We calculated the maximum shift of a host atom and outward shift of the neighbours of 12 germanium vacancies with PBEsol, using VASP, and collected the results in this table.

```
crystal      crystal structure                                                defect  max. shift of a host atom (Å)  mean outward shift of neighbours (Å)
Cd2SiGeAs4                 I-4                          Ge vacancy, cell of 31 atoms                            0.7                                -0.604
MgZnGe2Sb4                 I-4            Ge vacancy (site 2 of 2), cell of 31 atoms                            0.6                                -0.588
Ag2GeS3                 Cmc2_1                          Ge vacancy, cell of 35 atoms                            0.9                                -0.363
SiGe2Pb                   P3m1           Ge vacancy (next to 4 Ge), cell of 31 atoms                            0.4                                -0.357
SiGe3                     R-3m            Ge vacancy (site 3 of 3), cell of 31 atoms                            0.4                                -0.352
Ti3Co3SiGe2                P-6  Ge vacancy (next to 6 Co and 3 Ti), cell of 26 atoms                            0.5                                -0.217
Pd4SiGe                    P-6            Ge vacancy (9-fold site), cell of 35 atoms                            0.2                                -0.100
Co4Si3Ge                    R3                          Ge vacancy, cell of 31 atoms                            0.1                                -0.046
SiGe3N4O2                   P1            Ge vacancy (site 3 of 3), cell of 29 atoms                            0.3                                -0.014
Ti4Pt4SiGe3               Amm2            Ge vacancy (site 2 of 2), cell of 23 atoms                            0.0                                 0.031
Si3Ge3N8                  R-3m            Ge vacancy (4-fold site), cell of 27 atoms                            0.2                                 0.162
TiGeO4                    Cmmm                          Ge vacancy, cell of 23 atoms                            0.5                                 0.201
```

The largest maximum shift of a host atom in the table belongs to the Ge vacancy in Ag2GeS3, at 0.9 Å, and the smallest maximum shift of a host atom belongs to the Ge vacancy in Ti4Pt4SiGe3, at 0.0 Å. There is a general tendency here: the outward shift of the neighbours is mostly smaller where the maximum shift of a host atom is larger. The Ge vacancy in TiGeO4 and the Ge vacancy in Pd4SiGe go against the trend. With 0.5 Å against 0.2 Å, the Ge vacancy in TiGeO4 has the larger maximum shift of a host atom, yet its outward shift of the neighbours of 0.201 Å is larger than the -0.100 Å of the Ge vacancy in Pd4SiGe. The 9 crystals that contain silicon have a mean maximum shift of a host atom of 0.3 Å, the others one of 0.7 Å.